**Computed density, transverse speed of sound and volume per atom of selected crystals of space group C2/m that contain oxygen**

I calculated the density, transverse speed of sound and volume per atom for 20 crystals of space group C2/m that contain oxygen with SevenNet-0, using SevenNet 0.13.0, and list the results below. Whether all of these crystals can be made is not something these calculations show. Some of them exist only on paper.

| crystal | density (g/cm³) | transverse speed of sound (km/s) | volume per atom (Å³) |
|---|---|---|---|
| Bi4SbIO4 | 8.725 | 1.455 | 21.86 |
| LuTaO4 | 7.772 | 2.430 | 14.95 |
| LuNiAg2O4 | 7.581 | 1.758 | 14.06 |
| La2LuAlO6 | 7.384 | 2.723 | 12.95 |
| HfWO5 | 7.235 | 3.004 | 14.50 |
| La2AlGaO6 | 6.704 | 2.755 | 11.65 |
| LaLuCu2O4 | 6.373 | 1.970 | 16.45 |
| Cd4SiSnO8 | 6.352 | 2.465 | 13.53 |
| Ca2HfRuO6 | 6.061 | 3.207 | 12.48 |
| AlIn2Cu3O6 | 5.815 | 2.507 | 12.93 |
| In4SiO8 | 5.754 | 2.794 | 13.66 |
| Sr2ZrRuO6 | 5.715 | 2.981 | 13.47 |
| Ga2In2SiO8 | 5.368 | 3.282 | 12.50 |
| Mg5Cd2O7 | 4.987 | 3.631 | 10.90 |
| Fe2Sb2O7 | 4.834 | 2.173 | 14.59 |
| Mg5Cu2O7 | 4.462 | 3.433 | 9.59 |
| ScGaO3 | 4.443 | 3.658 | 12.16 |
| Al2Ga2SiO8 | 4.370 | 4.546 | 10.22 |
| Na3TiCo2O6 | 4.238 | 2.489 | 10.80 |
| Li3Al2GaO6 | 3.873 | 4.352 | 8.59 |

As a rule, a higher transverse speed of sound goes with a smaller volume per atom here, with some exceptions. HfWO5 and Na3TiCo2O6 go against this: HfWO5 has the higher transverse speed of sound of the two (3.004 km/s against 2.489 km/s), yet its volume per atom is larger (14.50 Å³ against 10.80 Å³). I see the same kind of exception when comparing LuTaO4 with LuNiAg2O4. The transverse speed of sound of LuTaO4 is higher, 2.430 km/s against 1.758 km/s, yet the volume per atom of LuTaO4 is larger, 14.95 Å³ against 14.06 Å³ for LuNiAg2O4.